Calculated gap between filled and empty levels and maximum atomic spin moment of point defects in crystals that contain oxygen

For 8 point defects in crystals that contain oxygen, the table gives the gap between filled and empty levels and maximum atomic spin moment obtained from SCAN calculations in VASP. The crystal structures had been relaxed with PBE before these calculations.

| crystal | crystal structure | defect | gap between filled and empty levels (eV) | max. spin moment of an atom (μB) |
|---|---|---|---|---|
| AlIn3O6 | R3 | Zn-doped, cell of 40 atoms | 0.00 | 0.1 |
| HfTiGe2O8 | I-4m2 | Al-doped, cell of 24 atoms | 0.00 | 0.2 |
| LaInCu2O4 | C2/m | 25% N, +2% biaxial strain in the (001) plane | 0.45 | 0.4 |
| BaPbS2O8 | Pmc2_1 | S vacancy (site 2 of 2), cell of 23 atoms | 0.49 | 0.8 |
| SrTiO3 | Cm | 25% V, +0.75% biaxial strain in the (11-20) plane | 0.68 | 0.9 |
| Na2SeO4 | Fddd | Na interstitial, cell of 29 atoms | 0.96 | 0.3 |
| Sc2FeBiO6 | R3 | Bi-on-Sc antisite (site 1 of 2), cell of 40 atoms | 1.43 | 4.1 |
| CoCO3 | R-3c | Ni-doped, cell of 40 atoms | 1.84 | 2.7 |

Where the gap between filled and empty levels is larger, the maximum atomic spin moment is usually larger too. The tendency does not hold for the Na interstitial in Na2SeO4 and the S vacancy in BaPbS2O8. Of the two, the Na interstitial in Na2SeO4 has the larger gap between filled and empty levels (0.96 eV against 0.49 eV), while its maximum atomic spin moment is smaller: 0.3 μB against 0.8 μB.